## Results for films that contain antimony: band gap and surface energy

We computed band gap and surface energy with PBEsol in VASP 6.6.1 for 14 films that contain antimony, and the table gives the results.

| crystal | crystal structure | film | band gap (eV) | surface energy (J/m²) |
|---|---|---|---|---|
| In5BiSb4(11-20) | R3m | 4.6 Å | 1.0 | 0.35 |
| Al4SbAsP2(11-20) | R3m | 6.0 Å | 0.0 | 0.80 |
| AlGa3Sb4(010) | Cm | 4.3 Å | 1.0 | 0.48 |
| Ga2In2SbAs3(11-20) | R3m | 6.4 Å | 0.2 | 0.58 |
| ScNi2Sb(110) | Heusler | 4.4 Å | 0.0 | 1.25 |
| MgAgSb(110) | half-Heusler | 4.6 Å | 0.0 | 0.70 |
| Al4InSb5(11-20) | R3m | 4.4 Å | 1.3 | 0.49 |
| RuSb2(010) | Pnnm | 6.7 Å | 0.0 | 1.28 |
| CaSb2(010) | Cmcm | 6.4 Å | 0.0 | 0.77 |
| SnSb(100) | Pmna | 6.0 Å | 0.0 | 0.35 |
| TiGaSb(100) | Fdd2 | 6.6 Å | 0.0 | 1.41 |
| In3Sb2P(010) | Imm2 | 6.7 Å | 0.3 | 0.50 |
| Al2InSbAs2(010) | Imm2 | 6.4 Å | 0.0 | 0.68 |
| Ga3SbAs2(11-20) | P3m1 | 8.3 Å | 0.8 | 0.57 |

Compare Ga2In2SbAs3(11-20) and Ga3SbAs2(11-20): almost equal in surface energy (0.58 J/m² against 0.57 J/m²), but well apart in band gap (0.2 eV against 0.8 eV). If you compare crystals two at a time, the one with the higher surface energy mostly has the smaller band gap. The tendency does not hold for Ga2In2SbAs3(11-20) compared with SnSb(100). Although the surface energy of Ga2In2SbAs3(11-20) is higher, at 0.58 J/m² against 0.35 J/m², its band gap of 0.2 eV is larger than the 0.0 eV of SnSb(100). Averaged over the 5 crystals that contain indium, the surface energy is 0.52 J/m², compared with 0.85 J/m² for the rest.